# Calculated formation energy, degree of spin polarisation near the Fermi level and net spin moment per atom of crystals that contain manganese

Each of the 8 crystals that contain manganese in the table was calculated with PBE in VASP 6.6.1, and the columns give the resulting formation energy, degree of spin polarisation near the Fermi level and net spin moment per atom.

| crystal | formation energy (eV/atom) | degree of spin polarisation (%) | net moment per atom (μB) |
|---|---|---|---|
| MnFeCoNi (P4mm) | -0.019 | 66.57 | 2.17 |
| Mn4Ni5Pt (P4/mmm) | -0.060 | 6.07 | 1.71 |
| MnFe4Ni3Pt2 (Pm) | -0.115 | 41.81 | 1.70 |
| Mn2Al2GaGe (P4mm) | -0.207 | 7.25 | 0.65 |
| Mn2FeSi (Heusler) | -0.281 | 21.24 | 0.54 |
| Na2MnSnTe4 (Cm) | -0.450 | 32.29 | 0.45 |
| Sc2MnS4Cl2 (I4/mmm) | -1.273 | 93.03 | 0.33 |
| Y2MnFeO6 (Fm-3m) | -2.323 | 84.23 | 0.70 |

Crystals with a larger net spin moment per atom mostly have a higher formation energy as well, though not without exception. Compare Y2MnFeO6 and Mn2FeSi: the net spin moment per atom is 0.70 μB for Y2MnFeO6 and 0.54 μB for Mn2FeSi, yet the formation energy of Y2MnFeO6, -2.323 eV/atom, is lower than that of Mn2FeSi, -0.281 eV/atom.

The formation energy ranges from -2.323 eV/atom for Y2MnFeO6 to -0.019 eV/atom for MnFeCoNi. The mean formation energy is -0.065 eV/atom among the 3 crystals that contain nickel and -0.907 eV/atom among the others.